## Calculated longitudinal speed of sound and Young's modulus of crystals that contain arsenic

Calculations with PET-OMAD-S in UPET gave the longitudinal speed of sound and Young's modulus of 9 crystals that contain arsenic, which the table reports. The mean atomic mass requires no calculation. It is fixed by the formula.

```
crystal       structure  longitudinal speed of sound (km/s)  Young's modulus (GPa)  mean atomic mass (u)
Mg4Ag4SbAs3       P-43m                                 3.7                   21.1                  72.9
Pb3As2O8             C2                                 2.9                   55.2                  69.2
Al2In2SbAs3        Amm2                                 4.3                   69.5                  78.8
Ga3BiAs2          I-4m2                                 3.9                   73.3                  94.7
In3AsN2           I-4m2                                 4.6                   79.7                  74.6
AlGa2In3AsP5         P1                                 5.1                   87.5                  61.7
NbAsP              C2/m                                 6.2                  216.3                  66.3
FeAs2              Pnnm                                 5.9                  228.3                  68.6
B5SbAs2P2           R3m                                 7.6                  243.6                  38.8
```

Of all entries, B5SbAs2P2 has the highest Young's modulus (243.6 GPa) and Mg4Ag4SbAs3 the lowest Young's modulus (21.1 GPa). Ordering the crystals by Young's modulus shows that the longitudinal speed of sound is generally higher where the Young's modulus is higher. Pb3As2O8 and Mg4Ag4SbAs3 depart from this tendency. The Young's modulus of Pb3As2O8 is higher (55.2 GPa against 21.1 GPa), but its longitudinal speed of sound is lower (2.9 km/s against 3.7 km/s). These results do not establish that all listed crystals can be made, and some of them are known only on paper.